Crystals that contain oxygen: density and shear modulus

The following table holds calculated values. It gives the density and shear modulus for 7 crystals that contain oxygen. The calculations used PBEsol in the unnamed code.

| crystal | structure | density (g/cm³) | shear modulus (GPa) |
|---|---|---|---|
| WSiO4 | Cmmm | 8.2 | 167.97 |
| Ba2TiRuO6 | Fm-3m | 6.9 | 105.59 |
| Mg2Bi3SbO12 | Cmm2 | 7.3 | 68.76 |
| Sr3VO4 | Pm-3m | 5.2 | 65.97 |
| SrCaHfTiO6 | Pmm2 | 5.8 | 60.05 |
| InSb2BrO4 | P4/mmm | 6.7 | 41.32 |
| RbClO3 | R3m | 3.2 | 8.64 |

Crystals with a higher density mostly have a higher shear modulus as well. InSb2BrO4 and Sr3VO4 form an exception. InSb2BrO4 has the higher density of the two, with 6.7 g/cm³ against 5.2 g/cm³. Its shear modulus, however, is lower, with 41.32 GPa against 65.97 GPa. The highest density belongs to WSiO4. The lowest density belongs to RbClO3.